### Table of outward shift of the neighbours, defect formation energy and maximum shift of a host atom for point defects in crystals that contain aluminium

Calculations with PET-OMat-S in UPET 0.3.1 gave the outward shift of the neighbours, defect formation energy and maximum shift of a host atom listed here for 11 point defects in crystals that contain aluminium.

```
crystal     crystal structure                                                                                  defect  mean outward shift of neighbours (Å)  defect formation energy (eV)  max. shift of a host atom (Å)
ZnAlInO4                  R3m                                                     In-on-Al antisite, cell of 49 atoms                                 0.213                           3.8                          0.236
Al5AsP4                  Imm2                                               P vacancy (site 1 of 2), cell of 29 atoms                                −0.098                           3.9                          0.235
BeAl2Ni3                 Cmmm                                      Al-on-Ni antisite (12-fold site), cell of 24 atoms                                 0.052                           1.2                          0.234
GaAlN2                   P3m1                                                            Al vacancy, cell of 35 atoms                                 0.217                           9.2                          0.230
Y4AlInN6                 P3m1                                               Y vacancy (site 1 of 4), cell of 35 atoms                                 0.179                           8.3                          0.184
Al6Pt6W                    Cm                                              Al vacancy (site 4 of 4), cell of 25 atoms                                −0.038                           2.3                          0.179
Al3Pd2                   C2/m  Al vacancy (11-fold site), −1.5% biaxial strain in the (11-20) plane, cell of 29 atoms                                −0.032                           2.1                          0.163
AlGa4P5                  Imm2                                       Al-on-P antisite (next to 4 Ga), cell of 30 atoms                                 0.114                           2.9                          0.127
AlCoNiCu                I-4m2                                                     Co-on-Al antisite, cell of 32 atoms                                −0.030                           1.3                          0.058
Al2CoCu                P4/mmm                                                            Cu vacancy, cell of 31 atoms                                −0.018                           0.6                          0.048
Ti6Al16Ir7              Fm-3m                                      Ti-on-Al antisite (13-fold site), cell of 29 atoms                                 0.009                          −0.1                          0.042
```

A larger maximum shift of a host atom is, as a rule, accompanied by a higher defect formation energy. The tendency does not hold for the Al-on-Ni antisite in BeAl2Ni3 and the Al-on-P antisite in AlGa4P5. Although the maximum shift of a host atom of the Al-on-Ni antisite in BeAl2Ni3, 0.234 Å, is larger than that of the Al-on-P antisite in AlGa4P5, 0.127 Å, its defect formation energy of 1.2 eV is lower than the 2.9 eV of the Al-on-P antisite in AlGa4P5. The Al vacancy in GaAlN2 has the highest defect formation energy, 9.2 eV, while the Ti-on-Al antisite in Ti6Al16Ir7 has the lowest, −0.1 eV.

Each defect is neutral, and its energy assumes that atoms are exchanged with the pure elements.